**Distance to the site's neighbours, density of states near the Fermi level and change in volume per atom in point defects in crystals that contain titanium**

We use VASP 6.6.1 to calculate, with TPSS, the distance to the site's neighbours, density of states near the Fermi level and change in volume per atom of 9 point defects in crystals that contain titanium. The table collects the results.

```json
[
  {"crystal": "Ti4AlSi3", "crystal structure": "I4/mmm", "defect": "25% Ta", "mean distance to neighbours (Å)": 2.758, "DOS within 0.4 eV of the Fermi level (states/eV per atom)": 0.6, "change in volume (%)": 2.2},
  {"crystal": "Ti4CN", "crystal structure": "I-4m2", "defect": "O-doped, cell of 30 atoms", "mean distance to neighbours (Å)": 2.105, "DOS within 0.4 eV of the Fermi level (states/eV per atom)": 0.6, "change in volume (%)": -0.1},
  {"crystal": "Hf2Ti2CN", "crystal structure": "Pm", "defect": "12.5% V", "mean distance to neighbours (Å)": 2.105, "DOS within 0.4 eV of the Fermi level (states/eV per atom)": 0.5, "change in volume (%)": -2.3},
  {"crystal": "ThTiB4", "crystal structure": "Cmmm", "defect": "12.5% C", "mean distance to neighbours (Å)": 1.841, "DOS within 0.4 eV of the Fermi level (states/eV per atom)": 0.3, "change in volume (%)": -2.5},
  {"crystal": "Ti2SiGe", "crystal structure": "Pmma", "defect": "25% Sb", "mean distance to neighbours (Å)": 2.737, "DOS within 0.4 eV of the Fermi level (states/eV per atom)": 0.7, "change in volume (%)": 3.7},
  {"crystal": "Zr2TiPdSi4", "crystal structure": "Pm", "defect": "25% Ge", "mean distance to neighbours (Å)": 2.841, "DOS within 0.4 eV of the Fermi level (states/eV per atom)": 0.4, "change in volume (%)": 2.3},
  {"crystal": "Hf7TiC4N4", "crystal structure": "Pmm2", "defect": "Mo-doped, cell of 32 atoms", "mean distance to neighbours (Å)": 2.281, "DOS within 0.4 eV of the Fermi level (states/eV per atom)": 0.3, "change in volume (%)": -1.0},
  {"crystal": "HfTi4N5", "crystal structure": "I4/m", "defect": "25% Zr", "mean distance to neighbours (Å)": 2.200, "DOS within 0.4 eV of the Fermi level (states/eV per atom)": 0.4, "change in volume (%)": 0.2},
  {"crystal": "TiB2", "crystal structure": "P6/mmm", "defect": "12.5% Nb", "mean distance to neighbours (Å)": 2.403, "DOS within 0.4 eV of the Fermi level (states/eV per atom)": 0.2, "change in volume (%)": 1.3}
]
```

We find the largest distance to the site's neighbours for Zr2TiPdSi4 with 25% Ge, at 2.841 Å, and the smallest distance to the site's neighbours for ThTiB4 with 12.5% C, at 1.841 Å. Crystals with a larger distance to the site's neighbours mostly have a larger change in volume per atom as well.

The tendency fails for Ti4AlSi3 with 25% Ta against Ti2SiGe with 25% Sb: the distance to the site's neighbours of Ti4AlSi3 with 25% Ta is larger (2.758 Å versus 2.737 Å), and still its change in volume per atom is smaller (2.2 % versus 3.7 %). The mean distance to the site's neighbours comes to 2.779 Å for the 3 crystals that contain silicon, against 2.156 Å for the rest.